**Table of minimum optical phonon frequency and density of states near the Fermi level for crystals of two elements**

The values in the table are computed ones: the minimum optical phonon frequency and density of states near the Fermi level of 14 crystals of two elements, from PBEsol runs in VASP.

| crystal | min. optical phonon at Γ (cm⁻¹) | DOS within 0.2 eV of the Fermi level (states/eV per atom) |
|---|---|---|
| Ni2Si (antifluorite) | 248 | 0.68 |
| MgRu (P4/mmm) | 203 | 1.40 |
| NbMo (P2_1/m) | 184 | 0.62 |
| CaLi2 (I4/mmm) | 176 | 0.80 |
| CdPt (P4/mmm) | 128 | 0.27 |
| Al6Ag (R-3) | 100 | 0.36 |
| Ni3Ge2 (P-6m2) | 95 | 0.47 |
| Co3Pd (Cmmm) | 79 | 1.18 |
| YSn3 (Fm-3m) | 76 | 0.71 |
| Cu3Bi (Fm-3m) | 75 | 0.34 |
| Al3Sn (P6_3/mmc) | 43 | 0.51 |
| Sn3Sb2 (P-3m1) | 39 | 0.48 |
| NbAl (P-3m1) | -48 | 0.70 |
| NbSi (Cmmm) | -75 | 0.52 |

For this set of crystals there is no obvious connection between the density of states near the Fermi level and the minimum optical phonon frequency. In the minimum optical phonon frequency column the two ends are Ni2Si and NbSi: Ni2Si has the highest minimum optical phonon frequency with 248 cm⁻¹, and NbSi the lowest minimum optical phonon frequency with -75 cm⁻¹. Negative values in the phonon frequency column are imaginary frequencies. Their presence shows that the structure, in the form given here, is not stable.